For 6 single layers, effective electron mass and band gap were calculated with LDA using GPAW 26.7.0. The results are listed below. Geometries come from an earlier relaxation with r2SCAN+D3(BJ).

\begin{tabular}{lrr}
\hline
crystal & electron mass (mₑ) & band gap (eV) \\
\hline
CuI & 0.32 & 2.1 \\
Ga4Se3S & 0.18 & 2.0 \\
GaInS2 & 0.21 & 1.8 \\
PtO2 & 1.40 & 1.6 \\
W3MoTeS7 & 0.40 & 1.6 \\
GaIn3Se4 & 0.16 & 1.4 \\
\hline
\end{tabular}

The data show no consistent pattern between band gap and effective electron mass. Values of band gap range from 1.4 eV for GaIn3Se4 to 2.1 eV for CuI.